### Films with (11-20) faces: surface energy and maximum atomic spin moment

The table gives calculated values for 6 films with (11-20) faces. It shows the surface energy and maximum atomic spin moment. We used PBE in the unnamed plane-wave code for all of them.

| crystal | crystal structure | film | surface energy (J/m²) | max. spin moment of an atom (μB) |
|---|---|---|---|---|
| La2AlFeO6(11-20) | R-3 | 11.1 Å | 0.897 | 3.7 |
| TiMnSbAs(11-20) | P3m1 | 5.6 Å | 1.157 | 3.4 |
| Co4Ni2Rh(11-20) | R3m | 3.8 Å | 2.275 | 2.0 |
| Co2Ni3Cu2(11-20) | R3m | 3.7 Å | 2.112 | 2.0 |
| CoW(11-20) | WC type | 5.4 Å | 2.623 | 0.9 |
| Ni3Ir(11-20) | R-3m | 6.5 Å | 2.274 | 0.8 |

The surface energy is highest for CoW(11-20), at 2.623 J/m². It is lowest for La2AlFeO6(11-20), at 0.897 J/m². There is a trend in the table. Crystals with a larger maximum atomic spin moment tend to have a lower surface energy.

Co4Ni2Rh(11-20) does not fit the trend when compared with Ni3Ir(11-20). It has the larger maximum atomic spin moment of the two (2.0 μB and 0.8 μB). However, its surface energy is higher (2.275 J/m² and 2.274 J/m²). The mean surface energy is 2.337 J/m² for the 3 crystals that contain cobalt. It is 1.443 J/m² for the other crystals.